**Crystals with the Heusler structure and their Fermi velocity and volume per atom**

Here we look at 13 crystals with the Heusler structure. For each one, WC calculations in SIESTA gave the Fermi velocity and volume per atom shown in the table.

```
crystal  mean Fermi velocity (×10⁵ m/s)  volume per atom (Å³)
Mg2CdAg                          13.110                19.019
Mg2ZnPd                          11.503                16.254
Cu2AuSn                          11.418                15.509
LiAl2Pd                          10.867                14.063
LiIn2Pd                          10.421                17.699
LiGa2Pd                          10.336                14.349
CuAu2Bi                           8.093                18.758
ZrInCu2                           6.919                16.040
AuPd2Ge                           6.145                15.643
ZrZnCu2                           5.646                14.205
MnInNi2                           4.656                13.300
CoCu2Sn                           3.659                13.348
AlNi2Mo                           3.226                12.595
```

The largest volume per atom in the table belongs to Mg2CdAg (19.019 Å³), the smallest to AlNi2Mo (12.595 Å³). Where the volume per atom is larger, the Fermi velocity is usually higher too. One pair that goes against it is CuAu2Bi (volume per atom 18.758 Å³, Fermi velocity 8.093 ×10⁵ m/s) and Cu2AuSn (volume per atom 15.509 Å³, Fermi velocity 11.418 ×10⁵ m/s). CuAu2Bi has the larger volume per atom, yet its Fermi velocity is lower. With 14.349 Å³ and 14.205 Å³, LiGa2Pd and ZrZnCu2 are close in volume per atom, yet their Fermi velocity is quite different, 10.336 ×10⁵ m/s and 5.646 ×10⁵ m/s.